## Computed basal-plane lattice thermal conductivity at 300 K and formation energy, crystals that contain indium

This page collects basal-plane lattice thermal conductivity at 300 K and formation energy for 7 crystals that contain indium. All values come from r2SCAN calculations in the unnamed plane-wave code.

| crystal | structure | basal-plane lattice thermal conductivity at 300 K (W/(m K)) | formation energy (eV/atom) |
|---|---|---|---|
| Ga2InSb2P | P3m1 | 9.34 | -0.202 |
| AlGa3InSb5 | R3m | 18.27 | -0.222 |
| AlIn3As2P2 | R3m | 25.91 | -0.441 |
| AlGaInAs3 | P3m1 | 23.80 | -0.467 |
| Al5InAs6 | P3m1 | 41.55 | -0.571 |
| Al3Ga2InP6 | P3m1 | 45.35 | -0.585 |
| CuInS2 | I-42d | 8.91 | -0.659 |

The formation energy does not follow the basal-plane lattice thermal conductivity at 300 K in any clear way here.